Maximum atomic spin moment, density of states near the Fermi level and degree of spin polarisation near the Fermi level of crystals of four elements

This table summarises the maximum atomic spin moment, density of states near the Fermi level and degree of spin polarisation near the Fermi level of 18 crystals of four elements. The values are not measured but were calculated with PBEsol in SIESTA. The geometries were not optimised in this step, having previously been relaxed with PBE. It should be kept in mind that the mean atomic mass is determined by the formula, not by the calculations.

| crystal | structure | max. spin moment of an atom (μB) | DOS within 0.2 eV of the Fermi level (states/eV per atom) | mean atomic mass (u) | degree of spin polarisation (%) |
|---|---|---|---|---|---|
| Mg2ZnCuO4 | Amm2 | 0.6 | 0.48 | 30 | 88.5 |
| Sr2ZrRuO6 | I4/m | 1.3 | 0.27 | 46 | 93.0 |
| K2MnAgF6 | Fm-3m | 3.8 | 0.22 | 35 | 100.0 |
| LaYV2O6 | P4/mmm | 1.0 | 0.67 | 43 | 47.4 |
| Na2CoNiO4 | P-3m1 | 0.8 | 0.41 | 28 | 73.8 |
| CaMgV2P4 | P4/mmm | 1.3 | 0.77 | 36 | 71.8 |
| Mn3Fe3Sn2N2 | P-4m2 | 2.2 | 0.84 | 60 | 2.3 |
| HfTiFe2H2 | Amm2 | 0.4 | 0.77 | 57 | 14.8 |
| BaCoNiAs2 | I-4m2 | 0.7 | 0.99 | 81 | 17.4 |
| NiSnBi2O6 | Cm | 1.5 | 0.06 | 69 | 9.8 |
| ZnCdCo2O4 | Cm | 2.6 | 0.54 | 45 | 95.2 |
| Sr2HfRuO6 | I4/m | 1.3 | 0.28 | 55 | 93.5 |
| Sr2VMnO6 | P4/mmm | 2.9 | 0.20 | 38 | 21.2 |
| Mn2CdFe4Ge | R-3m | 2.1 | 1.41 | 65 | 15.6 |
| VGaGeC | P3m1 | 1.3 | 0.59 | 51 | 7.6 |
| CaCoCO2 | P4/mmm | 0.7 | 0.65 | 29 | 46.2 |
| MnCoPd3Pt3 | Pmm2 | 3.8 | 1.27 | 127 | 40.2 |
| K2CoAgF6 | Fm-3m | 2.7 | 0.98 | 36 | 70.8 |

The mean maximum atomic spin moment is 3.0 μB among the 5 crystals that contain manganese and 1.2 μB among those that do not. Within this set of crystals, the maximum atomic spin moment does not appear to depend on the mean atomic mass in any systematic way. Calculations of this kind do not establish whether all of these crystals can be made, and some of them exist only on paper.